We used VASP with rSCAN to calculate the density and mean nearest-neighbour distance of 17 crystals that contain titanium, and the table summarizes what came out.

```
crystal              density (g/cm³)  mean nearest-neighbour distance (Å)
TiPt6Si2 (P-6)                 15.68                                 2.49
TiTa3B4 (Pm-3m)                11.05                                 2.28
Hf2TiNbN4 (Pmn2_1)             10.65                                 2.19
Zr2Hf2TiN5 (R-3m)               9.64                                 2.23
Ti4PdPt3Sn4 (P-43m)             9.55                                 2.66
TiSnPb2O6 (P4/mmm)              8.81                                 2.13
Ti2SnPb3O9 (Pm)                 8.34                                 2.03
TiMo (Cmmm)                     7.57                                 2.65
Ti3Nb2N5 (R-3m)                 6.66                                 2.13
BaTiO3 (R3m)                    5.92                                 2.06
BaSrTi2O6 (R3m)                 5.58                                 2.07
ZrTi2Si2Ge (Cmmm)               5.39                                 2.61
TiSe2 (Pbcn)                    5.17                                 2.46
TiSn (P6_3/mmc)                 5.13                                 2.72
NaLaTi2Se6 (Amm2)               4.78                                 2.54
TiAl (P4/nmm)                   3.82                                 2.82
TiSiO4 (Pmc2_1)                 2.14                                 1.68
```

The density does not follow the mean nearest-neighbour distance in any evident way here. The density is highest for TiPt6Si2 (15.68 g/cm³) and lowest for TiSiO4 (2.14 g/cm³).

Calculations of this kind leave open whether every crystal here can be made, and some of them exist only on paper.